Calculations with LDA in GPAW gave the effective electron mass and minimum direct gap of the 19 crystals that contain selenium listed here. The crystal structures had been relaxed beforehand with PBEsol. The mean atomic mass listed for each crystal followed from its formula and was not computed.

```
crystal      structure  electron mass (mₑ)  minimum direct gap (eV)  mean atomic mass (u)
K2SnSe3            P-1                0.29                    1.444                    72
ZnPbSeS           P3m1                0.56                    1.105                    96
Cd6SeS5           P3m1                0.09                    0.561                    76
Mg2ZnCdSe4          Pm                0.11                    1.209                    68
BeSeO4             I-4                0.72                    4.417                    25
Ga2HgSe4           I-4                0.10                    0.862                    94
Pb2SeS           P-3m1                0.23                    1.018                   131
Li2Ga2TeSe3         C2                0.22                    1.864                    65
Cd6TeSe3S2        P31m                0.06                    0.597                    92
SrSe         rock salt                0.37                    2.615                    83
MgSe         rock salt                0.28                    2.379                    52
CsLiSe2       P6_3/mmc                0.51                    1.314                    74
NbTl3Se2S2        Fmm2                0.71                    1.489                   116
LiSiBSe4           I-4                2.18                    2.877                    52
Na2CdSe2          Ibam                0.16                    1.123                    63
ZnBeCd2Se4        Pmm2                0.10                    0.958                    77
Na2ZnSe2          Ibam                0.17                    1.697                    54
Be3Cd3SeS5        P3m1                0.21                    1.473                    50
GePbSeS         Pmc2_1                0.22                    0.875                    98
```

The table showed a tendency for crystals of larger effective electron mass to have a larger minimum direct gap. Not every crystal followed this tendency. ZnPbSeS, with an effective electron mass of 0.56 mₑ, had a larger effective electron mass than Na2ZnSe2 (0.17 mₑ), yet its minimum direct gap of 1.105 eV was smaller than the 1.697 eV of Na2ZnSe2. For BeSeO4 the effective electron mass came to 0.72 mₑ and for NbTl3Se2S2 to 0.71 mₑ, almost the same, yet the minimum direct gap was 4.417 eV for BeSeO4 and 1.489 eV for NbTl3Se2S2.